Table of density of states near the Fermi level and net spin moment per atom for crystals that contain manganese

This table holds calculated density of states near the Fermi level and net spin moment per atom for 15 crystals that contain manganese. The method is WC, and the program is Quantum ESPRESSO. Before these calculations, the structures had been relaxed with PBEsol. The column with the mean atomic mass needs no calculation. The formula fixes it.

```
crystal             DOS within 0.2 eV of the Fermi level (states/eV per atom)  net moment per atom (μB)  mean atomic mass (u)
MnFeCoPd (P4mm)                                                         1.250                       1.7                 69.03
MnNi3 (Cu3Au type)                                                      1.049                       1.2                 57.75
MnCoNiPd (P4mm)                                                         0.950                       1.6                 69.75
MnN (wurtzite)                                                          0.787                       0.6                 34.47
MnFeCoNi5 (Pmm2)                                                        0.774                       1.3                 57.90
MnAuP (P-62m)                                                           0.753                       1.1                 94.29
MnCuP (P-62m)                                                           0.690                       0.5                 49.82
MnP (Pnma)                                                              0.587                       0.6                 42.96
MnNi2Sb (Heusler)                                                       0.552                       1.0                 73.52
MnCoNi2B4 (Pm)                                                          0.439                       0.1                 34.31
Ti3MnS6 (R-3)                                                           0.433                       0.3                 39.09
TiMn2BiO6 (R3)                                                          0.414                       0.1                 46.27
SrLiMnAs2 (I-4m2)                                                       0.323                       0.8                 59.87
MnAlBi2O6 (R3)                                                          0.296                       0.4                 59.59
SrMnAuAs2 (I-4m2)                                                       0.261                       0.8                 97.87
```

The 4 crystals that contain cobalt have a mean net spin moment per atom of 1.2 μB. The others average 0.7 μB. Crystals with a larger net spin moment per atom mostly have a higher density of states near the Fermi level too. Compare SrMnAuAs2 and MnCoNi2B4. The net spin moment per atom of SrMnAuAs2 is larger, 0.8 μB against 0.1 μB, but its density of states near the Fermi level is lower: 0.261 states/eV per atom against 0.439 states/eV per atom. A further exception is MnNi2Sb compared with MnN. By net spin moment per atom, MnNi2Sb comes out ahead with 1.0 μB against 0.6 μB. Its density of states near the Fermi level is nonetheless lower, 0.552 states/eV per atom against 0.787 states/eV per atom.